Crystals that contain carbon, calculated density of states near the Fermi level and Fermi velocity

The table lists density of states near the Fermi level and Fermi velocity for 9 crystals that contain carbon. All values were calculated at the PBEsol level with FLEUR MaX-R8.1. The geometries come from an earlier relaxation with PBE.

```
crystal	DOS within 0.2 eV of the Fermi level (states/eV per atom)	mean Fermi velocity (×10⁵ m/s)
Zr2CN (R-3m)	0.26	8.01
TiWCN (R3m)	0.34	6.21
HfWC2 (R-3m)	0.28	6.04
VMoC2 (P4/mmm)	0.57	5.33
HfMoCN (R3m)	0.39	5.10
Tl2CO (P3m1)	0.22	4.33
NbC (NiAs type)	0.49	4.25
TaRuC2 (P4/mmm)	0.75	2.59
TiMoC (R3m)	0.73	2.57
```

Where the density of states near the Fermi level is higher, the Fermi velocity is usually lower. The tendency does not hold for TiWCN compared with Tl2CO. TiWCN has the higher density of states near the Fermi level, 0.34 states/eV per atom against 0.22 states/eV per atom. Its Fermi velocity of 6.21 ×10⁵ m/s is still higher than the 4.33 ×10⁵ m/s of Tl2CO. The Fermi velocity ranges from 2.57 ×10⁵ m/s for TiMoC to 8.01 ×10⁵ m/s for Zr2CN. The mean Fermi velocity is 6.44 ×10⁵ m/s for the 3 crystals that contain nitrogen. It is 4.18 ×10⁵ m/s for all other entries.